Comparing crystals that contain nickel by volume per atom and density

For 12 crystals that contain nickel we calculated the volume per atom and density with rSCAN in VASP 6.6.1, and the results are in the table below. Unlike the other columns, the mean atomic mass needs no calculation beyond the formula.

| crystal | mean atomic mass (u) | volume per atom (Å³) | density (g/cm³) |
|---|---|---|---|
| NiHgPb4 (I422) | 181 | 25.35 | 11.9 |
| NiAsSe (P2_13) | 71 | 16.59 | 7.1 |
| NiGe2 (fluorite) | 68 | 15.26 | 7.4 |
| NiSe (NiAs type) | 69 | 15.14 | 7.6 |
| NiPtSi (half-Heusler) | 94 | 13.87 | 11.2 |
| Ni2PdSn (Heusler) | 86 | 13.72 | 10.4 |
| CrFeNiPt (Pmm2) | 90 | 12.84 | 11.7 |
| Ni3Sn (Pmmn) | 74 | 12.51 | 9.8 |
| Al4Ni3Os (Im-3m) | 59 | 12.23 | 8.0 |
| Ni7Si4 (P-6m2) | 48 | 11.19 | 7.1 |
| Sr2VNiO6 (P4/mmm) | 38 | 11.04 | 5.7 |
| NiCu (P4/mmm) | 61 | 10.87 | 9.3 |

There is a rough trend that the volume per atom is larger where the mean atomic mass is higher. The trend breaks for CrFeNiPt and NiGe2. CrFeNiPt has a mean atomic mass of 90 u and NiGe2 one of 68 u, yet the volume per atom is 12.84 Å³ for CrFeNiPt and 15.26 Å³ for NiGe2, so smaller for CrFeNiPt. The largest volume per atom in the table belongs to NiHgPb4 (25.35 Å³), the smallest volume per atom to NiCu (10.87 Å³).